For 6 point defects in crystals that contain nitrogen, the table reports the change in volume per atom, distance to the site's neighbours and density of states near the Fermi level. These are calculated values: VASP was used with r2SCAN throughout.

| crystal | crystal structure | defect | change in volume (%) | mean distance to neighbours (Å) | DOS within 0.4 eV of the Fermi level (states/eV per atom) |
|---|---|---|---|---|---|
| Zr3HfN4 | P-6m2 | O-doped, cell of 32 atoms | 0.008 | 2.3221 | 0.261 |
| Ta3W3N4 | P4mm | 12.5% O | 0.201 | 2.2304 | 0.286 |
| ZrTi4N5 | R-3m | O-doped, cell of 40 atoms | 0.225 | 2.2195 | 0.392 |
| CrWCN | Pmm2 | 12.5% V | 0.415 | 2.1116 | 0.370 |
| MoN | P6_3mc | 4.17% Sn | 1.026 | 2.1859 | 0.354 |
| Zr2HfN3 | P-3m1 | Pb-doped, cell of 24 atoms | 3.602 | 2.4777 | 0.278 |

As a general tendency, the distance to the site's neighbours is smaller where the density of states near the Fermi level is higher. Not every pair follows the trend. O-doped ZrTi4N5, whose density of states near the Fermi level is higher than that of CrWCN with 12.5% V (0.392 states/eV per atom versus 0.370 states/eV per atom), has a distance to the site's neighbours of 2.2195 Å, which is larger than the 2.1116 Å found for CrWCN with 12.5% V.